This entry records calculated maximum atomic spin moment and lattice parameter a for 11 crystals of space group Cmmm that contain oxygen. All values were obtained with PBE as implemented in Quantum ESPRESSO.

```
crystal  max. spin moment of an atom (μB)  a (Å)
Cr2MoO9                             0.123  7.014
RuPbO4                              1.045  6.866
MnPbO4                              2.476  6.691
NbMnO4                              3.204  6.553
TaV3O8                              1.094  6.548
TaCrO4                              2.391  6.514
Cr3MoO8                             2.092  6.385
VCrO4                               1.942  6.359
VMnO4                               2.555  6.352
CrGeO4                              1.739  6.351
CrIrO4                              1.676  6.350
```

- Of the crystals in the table, NbMnO4 has the largest maximum atomic spin moment (3.204 μB) and Cr2MoO9 the smallest (0.123 μB).
- No clear relation between the maximum atomic spin moment and the lattice parameter a is apparent in this table.
- Averaged over the 3 crystals that contain manganese, the maximum atomic spin moment is 2.745 μB. For the others the average is 1.513 μB.